Results for cadmium vacancies: maximum shift of a host atom and outward shift of the neighbours

For 16 cadmium vacancies, the maximum shift of a host atom and outward shift of the neighbours were calculated with Stillinger-Weber, using LAMMPS, and are collected in the table.

```json
[
  {"crystal": "Zn2CdS3", "crystal structure": "P3m1", "defect": "Cd vacancy (site 1 of 2), cell of 35 atoms", "max. shift of a host atom (Å)": 0.40, "mean outward shift of neighbours (Å)": -0.265},
  {"crystal": "Cd7Te2S5", "crystal structure": "R3m", "defect": "Cd vacancy (site 2 of 7), cell of 41 atoms", "max. shift of a host atom (Å)": 0.07, "mean outward shift of neighbours (Å)": 0.039},
  {"crystal": "ZnCd2SeS2", "crystal structure": "P3m1", "defect": "Cd vacancy (site 1 of 4), cell of 35 atoms", "max. shift of a host atom (Å)": 0.06, "mean outward shift of neighbours (Å)": -0.008},
  {"crystal": "Zn2Cd2HgS5", "crystal structure": "R3m", "defect": "Cd vacancy (site 2 of 2), cell of 29 atoms", "max. shift of a host atom (Å)": 0.44, "mean outward shift of neighbours (Å)": -0.286},
  {"crystal": "Cd4Hg2Se3S3", "crystal structure": "Cm", "defect": "Cd vacancy (site 4 of 4), cell of 23 atoms", "max. shift of a host atom (Å)": 0.04, "mean outward shift of neighbours (Å)": -0.017},
  {"crystal": "ZnCdTe2", "crystal structure": "R3m", "defect": "Cd vacancy, cell of 27 atoms", "max. shift of a host atom (Å)": 0.54, "mean outward shift of neighbours (Å)": -0.525},
  {"crystal": "Cd4HgTe4Se", "crystal structure": "Imm2", "defect": "Cd vacancy (next to 1 Se and 3 Te), cell of 29 atoms", "max. shift of a host atom (Å)": 0.56, "mean outward shift of neighbours (Å)": -0.348},
  {"crystal": "Cd5TeSe2S2", "crystal structure": "I-4m2", "defect": "Cd vacancy (next to 4 S), cell of 29 atoms", "max. shift of a host atom (Å)": 0.07, "mean outward shift of neighbours (Å)": 0.067},
  {"crystal": "Zn2Cd3TeS4", "crystal structure": "I-4m2", "defect": "Cd vacancy (next to 4 S), cell of 29 atoms", "max. shift of a host atom (Å)": 0.03, "mean outward shift of neighbours (Å)": 0.025},
  {"crystal": "HgCdTe2", "crystal structure": "P3m1", "defect": "Cd vacancy, cell of 35 atoms", "max. shift of a host atom (Å)": 0.65, "mean outward shift of neighbours (Å)": -0.576},
  {"crystal": "CdZnS2", "crystal structure": "P3m1", "defect": "Cd vacancy (site 4 of 4), cell of 47 atoms", "max. shift of a host atom (Å)": 0.55, "mean outward shift of neighbours (Å)": -0.463},
  {"crystal": "Zn3Cd3TeSe3S2", "crystal structure": "P31m", "defect": "Cd vacancy, cell of 35 atoms", "max. shift of a host atom (Å)": 0.19, "mean outward shift of neighbours (Å)": -0.064},
  {"crystal": "Cd3TeSeS", "crystal structure": "P3m1", "defect": "Cd vacancy (next to 3 S and 1 Te), cell of 35 atoms", "max. shift of a host atom (Å)": 0.13, "mean outward shift of neighbours (Å)": 0.089},
  {"crystal": "CdHg3Te4", "crystal structure": "P-43m", "defect": "Cd vacancy, cell of 31 atoms", "max. shift of a host atom (Å)": 0.59, "mean outward shift of neighbours (Å)": -0.594},
  {"crystal": "ZnCd5Se3S3", "crystal structure": "P3m1", "defect": "Cd vacancy (site 2 of 5), cell of 35 atoms", "max. shift of a host atom (Å)": 0.44, "mean outward shift of neighbours (Å)": -0.327},
  {"crystal": "ZnCd2TeSe2", "crystal structure": "Cm", "defect": "Cd vacancy (site 4 of 4), cell of 35 atoms", "max. shift of a host atom (Å)": 0.09, "mean outward shift of neighbours (Å)": -0.026}
]
```

In general, the maximum shift of a host atom is smaller where the outward shift of the neighbours is larger. Not all crystals follow this pattern. For the Cd vacancy in Cd3TeSeS, the outward shift of the neighbours is 0.089 Å and thus larger than the −0.017 Å of the Cd vacancy in Cd4Hg2Se3S3, while the maximum shift of a host atom of the Cd vacancy in Cd3TeSeS (0.13 Å) is larger than that of the Cd vacancy in Cd4Hg2Se3S3 (0.04 Å).

Averaged over the 11 crystals that contain sulfur, the outward shift of the neighbours is −0.110 Å. The remaining crystals average −0.414 Å. At the top of the range in outward shift of the neighbours stands the Cd vacancy in Cd3TeSeS with 0.089 Å. At the bottom stands the Cd vacancy in CdHg3Te4 with −0.594 Å.